The table lists the refractive index, formation energy, effective hole mass and maximum zone-centre phonon frequency without LO shift of 10 crystals that contain cadmium. All values were calculated with PBEsol in VASP.

\begin{tabular}{lrrrr}
\hline
crystal & long-wavelength refractive index & formation energy (eV/atom) & hole mass (mₑ) & max. phonon at Γ, no LO shift (cm⁻¹) \\
\hline
Mg2Zn2CdTe5 (I-4m2) & 2.75 & -0.55 & 0.28 & 293.7 \\
BeCdSeS (Pmm2) & 2.55 & -0.68 & 0.34 & 512.6 \\
MgCdSi2P4 (I-4) & 3.15 & -0.31 & 0.35 & 477.8 \\
MgCdS2 (I-42d) & 2.24 & -1.02 & 0.50 & 349.4 \\
Be3CdSeS3 (P3m1) & 2.43 & -0.82 & 0.69 & 633.2 \\
AlCdNO (Pmc2\_1) & 2.30 & -1.35 & 1.05 & 738.9 \\
Mg4ZnCdO6 (P2/m) & 1.98 & -2.25 & 1.08 & 608.2 \\
Cd2As2O7 (C2/m) & 1.97 & -1.28 & 1.61 & 907.9 \\
KCd2BO3F2 (R32) & 1.54 & -1.93 & 2.18 & 1245.2 \\
Be3CdF8 (C2/m) & 1.57 & -2.71 & 3.03 & 739.0 \\
\hline
\end{tabular}

The effective hole mass ranges from 0.28 mₑ for Mg2Zn2CdTe5 to 3.03 mₑ for Be3CdF8. In most cases a higher refractive index goes with a smaller effective hole mass. This is a tendency, not a law. Compare MgCdSi2P4 and Mg2Zn2CdTe5. The refractive index of MgCdSi2P4 is higher: 3.15 against 2.75. But its effective hole mass is larger: 0.35 mₑ against 0.28 mₑ. For the 4 crystals that contain magnesium, the effective hole mass averages 0.55 mₑ. The remaining crystals average 1.48 mₑ.